# Calculated minimum direct gaps for crystals that contain oxygen

Using VASP with LAK, the minimum direct gaps were calculated for 14 crystals that contain oxygen, and the results are collected in the table below. For the relaxation of the crystal structures, PBEsol was used, a different method from the one behind these values. Unlike the other columns, the mean atomic mass was not calculated in the runs but simply worked out from the formula.

```
crystal     structure  mean atomic mass (u)  minimum direct gap (eV)
Ba2SrTi3O9       Cmmm                 43.32                      2.5
ScTaPb2O6       Fm-3m                 73.63                      3.3
LiBiO3            R3c                 52.78                      1.3
CsInO2       P6_3/mmc                 69.93                      3.0
ZrHfO4           Pmmn                 55.62                      4.9
CO2            P6_222                 14.67                      7.2
ZrSiO4           Cmmm                 30.55                      2.2
CuReO4          Fd-3m                 52.29                      1.9
MgAl2O4        I4/mmm                 20.32                      0.5
Ca2ZrSnO6        Amm2                 38.61                      4.1
CdSnO3           Pnma                 55.82                      2.0
BaSr2Ti3O9     P4/mmm                 40.01                      2.8
Li7VO6             R3                 13.97                      2.3
Mg4ZnO5          R-3m                 24.26                      4.5
```

The minimum direct gap ranges from 0.5 eV for MgAl2O4 up to 7.2 eV for CO2. In this table, there is no clear relation between the minimum direct gap and the mean atomic mass.